### Calculated densities of crystals that contain nitrogen

Here we list 12 crystals that contain nitrogen together with their densities. The values are results of PBE calculations that we run in VASP 6.6.1. The formula gives the mean atomic mass, so no calculation enters it.

| crystal | density (g/cm³) | mean atomic mass (u) |
|---|---|---|
| AlB2N3 (I4/mmm) | 3.75 | 15.1 |
| SiBN (P4/mmm) | 2.98 | 17.6 |
| CrAl3N4 (P4/mmm) | 4.55 | 23.6 |
| MgSi3N (Cmmm) | 2.03 | 24.5 |
| Si7N (P6_3mc) | 2.53 | 26.3 |
| ZnGeN3 (I4/mcm) | 6.01 | 36.0 |
| GaN (P4/mmm) | 6.74 | 41.9 |
| ZnSnN2 (P3m1) | 6.98 | 53.0 |
| HfN2 (cubic Laves) | 11.00 | 68.8 |
| HoMoN2 (P-3m1) | 9.96 | 72.2 |
| Ta2SiN2 (P6_3/mmc) | 10.30 | 83.6 |
| RbTl2N (Amm2) | 5.83 | 127.1 |

The density ranges from 2.03 g/cm³ for MgSi3N to 11.00 g/cm³ for HfN2. The table shows a tendency for density and mean atomic mass to rise together.

The tendency does not hold for AlB2N3 and MgSi3N. With 3.75 g/cm³ against 2.03 g/cm³, AlB2N3 has the higher density, yet its mean atomic mass (15.1 u) is lower than that of MgSi3N (24.5 u). A larger volume per atom explains why MgSi3N falls behind AlB2N3 in density despite heavier atoms. The volumes per atom are 20.0 Å³ for MgSi3N and 6.7 Å³ for AlB2N3. We see the same break for ZnSnN2 compared with RbTl2N. The density of ZnSnN2 is higher, at 6.98 g/cm³ against 5.83 g/cm³ for RbTl2N, while its mean atomic mass is lower, at 53.0 u against 127.1 u. Although RbTl2N has the heavier atoms, it has the lower density. Its volume per atom of 36.2 Å³, against 12.6 Å³ for ZnSnN2, more than makes up for the extra mass.